**Table: density and band gap for crystals of three elements**

This table lists the density and band gap of 11 crystals of three elements. All values were calculated with AM05 in SIESTA 5.4.2.

| crystal | density (g/cm³) | band gap (eV) |
|---|---|---|
| In2Ag2Bi (Cm) | 9.6 | 0.0 |
| ZnHg4Te5 (I-4m2) | 7.2 | 0.0 |
| CaSO4 (I4_1/a) | 3.3 | 5.9 |
| CuBiS2 (I-42d) | 5.8 | 0.2 |
| TiNiSb (half-Heusler) | 7.5 | 0.0 |
| Zn2TeS (P-4m2) | 5.2 | 1.2 |
| CsSnI3 (cubic perovskite) | 4.4 | 0.2 |
| In2CdTe4 (I-4) | 5.8 | 0.9 |
| NbWO4 (Cmmm) | 8.3 | 0.0 |
| CoSbO3 (P4mm) | 6.9 | 0.0 |
| NbSiO4 (Cmmm) | 5.3 | 0.0 |

Start with the extremes. In2Ag2Bi has the highest density in the table, at 9.6 g/cm³. CaSO4 has the lowest, at 3.3 g/cm³. A rough rule holds in this set. A higher density tends to come with a smaller band gap. Treat it as a tendency only. The trend does not hold for every pair. Compare CuBiS2 with NbSiO4. The density of CuBiS2 is 5.8 g/cm³, that of NbSiO4 is 5.3 g/cm³. But the band gap of CuBiS2 is larger, at 0.2 eV against 0.0 eV. Now group the crystals. Take the 3 that contain sulfur. Their density averages 4.8 g/cm³. For the rest, the average is 6.9 g/cm³.

Expect the measured band gap to be larger than the one from AM05. That is the usual case.